Calculated volume per atom and density of crystals of two elements

For 15 crystals of two elements, volume per atom and density were calculated with PBE+D3(BJ), using GPAW.

| crystal | structure | volume per atom (Å³) | density (g/cm³) |
|---|---|---|---|
| Ba3B | P6_3/mcm | 46.47 | 3.8 |
| ZrS2 | P6_3mc | 22.00 | 3.9 |
| CuCl2 | fluorite | 18.88 | 3.9 |
| WS3 | P4/nmm | 28.35 | 4.1 |
| TeI2 | rutile | 46.33 | 4.6 |
| Ba2N | R-3m | 34.17 | 4.7 |
| CdS | wurtzite | 24.95 | 4.8 |
| BAs | zinc blende | 13.56 | 5.3 |
| CdS | NiAs type | 20.18 | 5.9 |
| TlI3 | I4/mmm | 38.74 | 6.3 |
| SbSe3 | P4/mmm | 23.63 | 6.3 |
| Bi2Se3 | R-3m | 28.09 | 7.7 |
| LaBi | rock salt | 35.52 | 8.1 |
| MoN | P6_3mc | 9.86 | 9.3 |
| Hg2O | Pn-3m | 23.55 | 9.8 |

Between the volume per atom and the density of these crystals no clear connection appears. Mean atomic mass divided by volume per atom gives the density. In units of u and Å³, a factor of 1.6605 yields g/cm³. For SbSe3 and Hg2O the volume per atom is close, 23.63 Å³ and 23.55 Å³, while the density is clearly apart, 6.3 g/cm³ and 9.8 g/cm³.